Calculated values only: densities of states near the Fermi level of 13 crystals that contain selenium, obtained with GPAW 26.7.0 at the r2SCAN level. The crystal structures were relaxed beforehand with PBE+D3(BJ). Unlike the other columns, the mean atomic mass needs no calculation, only the formula.

```
crystal            mean atomic mass (u)  DOS within 0.2 eV of the Fermi level (states/eV per atom)
VSn2Se4S2 (C2/m)                     74                                                       0.44
TaMoSe4 (Cm)                         99                                                       0.50
TaMoSe2S2 (P-6m2)                    83                                                       0.42
ReTeSe (P-6m2)                      131                                                       0.65
NbWSe3S (P3m1)                       91                                                       0.43
NbTeSe (P6_3mc)                     100                                                       0.95
ZrHfTe2Se2 (Pm)                     114                                                       0.15
HfTeSe (P3m1)                       128                                                       0.14
MoSnSe2S2 (Cm)                       73                                                       0.33
GeSe2 (CdI2 type)                    77                                                       0.17
GaAuSe2 (P3m1)                      106                                                       0.28
TiSe2 (CdI2 type)                    69                                                       0.24
ReTeSe (P6_3mc)                     131                                                       0.79
```

The density of states near the Fermi level ranges from 0.14 states/eV per atom for HfTeSe to 0.95 states/eV per atom for NbTeSe. The density of states near the Fermi level and the mean atomic mass do not follow each other in any clear way here.